The density, lattice parameter a and minimum direct gap of 6 crystals of space group P4_2/mnm were determined by LDA calculations in Quantum ESPRESSO 7.5 and are presented below.

```
crystal  density (g/cm³)   a (Å)  minimum direct gap (eV)
InP                4.651  7.1029                      0.7
GaP                4.043  6.5842                      1.2
Ge                 4.789  5.5220                      0.9
ZnO                5.687  5.4402                      0.8
TiO2               4.380  4.5537                      1.9
BeO                3.016  4.5529                      7.6
```

With some exceptions, the crystals with a higher density show a smaller minimum direct gap. This tendency is not without exceptions. Although Ge has the higher density (4.789 g/cm³ against 4.651 g/cm³ for InP), its minimum direct gap of 0.9 eV is larger than that of InP, 0.7 eV. Among the crystals considered, ZnO has the highest density (5.687 g/cm³), while BeO has the lowest (3.016 g/cm³).